**Calculated values of bulk modulus and refractive index for crystals of three elements**

For 11 crystals of three elements I calculated the bulk modulus and refractive index with PBEsol, running the calculations in the unnamed plane-wave code. The results are in the table that follows.

| crystal | structure | bulk modulus (GPa) | long-wavelength refractive index |
|---|---|---|---|
| Ti2N2O | Cmc2_1 | 103 | 2.451 |
| NaMgF3 | cubic perovskite | 74 | 1.400 |
| CaZnO2 | R3m | 100 | 2.053 |
| Ge2N2O | Cmc2_1 | 78 | 2.039 |
| LuY3O6 | Cm | 153 | 2.129 |
| Ca5SeS4 | C2/m | 59 | 2.312 |
| Sc5AlN6 | P-6m2 | 174 | 2.724 |
| TiSiO4 | I-4m2 | 218 | 2.238 |
| GaBP2 | Cm | 119 | 3.300 |
| HfZnO3 | R-3 | 169 | 2.185 |
| Be4CdTe5 | I-4m2 | 56 | 2.807 |

The refractive index ranges from 1.400 for NaMgF3 to 3.300 for GaBP2. Knowing the refractive index of a crystal in this table tells me little about its bulk modulus.